Using LDA in SIESTA, we computed the band gaps of 12 crystals that contain tungsten. The table summarizes what came out. All structures had already been relaxed with r2SCAN+rVV10. The calculations here used those structures. A note on the mass column. No calculation is needed for it. It comes from the chemical formula alone.

| crystal | band gap (eV) | mean atomic mass (u) |
|---|---|---|
| NbW3Se8 (P-6m2) | 0.000 | 106.35 |
| PtWSe2S2 (C2/m) | 0.000 | 100.16 |
| Nb2WMoS8 (Pmm2) | 0.000 | 60.17 |
| In8WSe6S (P3m1) | 0.000 | 100.52 |
| ReW3Te4Se4 (P3m1) | 0.000 | 130.33 |
| W3Te4Se2 (P3m1) | 0.338 | 135.54 |
| WMo3Te8 (Imm2) | 0.763 | 124.37 |
| WMoTe4 (P-6m2) | 0.780 | 131.70 |
| W3MoTe8 (Imm2) | 0.814 | 139.02 |
| WMo3S8 (Imm2) | 0.869 | 60.68 |
| W4TeS7 (R3m) | 1.025 | 90.62 |
| WMoO6 (Pmn2_1) | 1.235 | 46.97 |

Look at the mean atomic mass and band gap columns side by side. No clear trend appears in this set. Compare ReW3Te4Se4 and WMoTe4. Their mean atomic mass is nearly the same: 130.33 u and 131.70 u. Their band gap is clearly not: 0.000 eV and 0.780 eV.